For 10 crystals that contain tin, we calculated densities of states near the Fermi level with TM, using VASP 6.6.1. The results are given in the following table. Before these calculations, all structures were relaxed with r2SCAN. The mean atomic mass requires no calculation of the crystal. It is obtained from the formula alone.

\begin{tabular}{lrr}
\hline
crystal & DOS within 0.2 eV of the Fermi level (states/eV per atom) & mean atomic mass (u) \\
\hline
Cu3Sn (Pmmn) & 0.3 & 77.3 \\
ZrHfSn (P-62m) & 0.5 & 129.5 \\
Cu4AgSn (C2) & 0.3 & 80.1 \\
InCuSn2O6 (R3) & 0.7 & 51.2 \\
Sn4C3O (R-3m) & 0.2 & 65.9 \\
Ge2Sn3 (Cm) & 0.4 & 100.3 \\
V5Sn (Cmmm) & 0.9 & 62.2 \\
Cu4PdSn (C2) & 0.3 & 79.9 \\
NiCu4Sn (C2) & 0.4 & 71.9 \\
Cu4AuSn (C2) & 0.3 & 95.0 \\
\hline
\end{tabular}

No clear connection between the density of states near the Fermi level and the mean atomic mass can be seen in these data.